**Substitution energy and distance to the site's neighbours for a set of lithium-doped crystals**

Table entries give the substitution energy and distance to the site's neighbours for 16 lithium-doped crystals. These values come from PET-OMat-S calculations carried out in UPET 0.3.1.

```
crystal	crystal structure	defect	substitution energy (eV)	mean distance to neighbours (Å)
SrCu2O3	Cmmm	Li-doped, cell of 36 atoms	-2.0	2.0032
ScSnSe2I	I-4m2	Li-doped, cell of 25 atoms	-1.5	2.9685
NiPd5	P-3m1	Li-doped, cell of 24 atoms	-1.2	2.7638
Zn3N2	Ia-3	Li-doped, cell of 40 atoms	-0.9	2.1585
CdTe	zinc blende	Li-doped, cell of 32 atoms	-0.5	2.7612
ZnCd3Se4	P-43m	Li-doped, cell of 32 atoms	-0.4	2.5602
Bi2SeO2	I4/mmm	Li-doped, cell of 25 atoms	-0.3	2.0678
NaF	rock salt	Li-doped, cell of 32 atoms	-0.1	2.2245
Al3CuAg	P3m1	Li-doped, cell of 30 atoms	-0.1	2.6873
TiAg	P4/nmm	Li-doped, cell of 32 atoms	-0.1	2.9262
Mg4SiGe	P4/mmm	Li-doped, cell of 24 atoms	0.0	2.7583
MgCu2	cubic Laves	Li-doped, cell of 24 atoms	0.1	2.4792
ZnAl4Cu	I422	Li-doped, cell of 24 atoms	0.4	2.6336
Al2Cu	I4/mcm	Li-doped, cell of 24 atoms	0.4	2.5773
Pd2Si	P-62m	Li-doped, cell of 27 atoms	0.5	2.5353
In2Au	antifluorite	Li-doped, cell of 24 atoms	0.5	2.8306
```

The distance to the site's neighbours and the substitution energy appear to vary independently of each other within this set. With distances to the site's neighbours of 2.7638 Å and 2.7583 Å, Li-doped NiPd5 and Li-doped Mg4SiGe are close in distance to the site's neighbours. In substitution energy they are far apart, at -1.2 eV and 0.0 eV.

The defect energies are for neutral defects. They refer to atoms exchanged with the pure elements.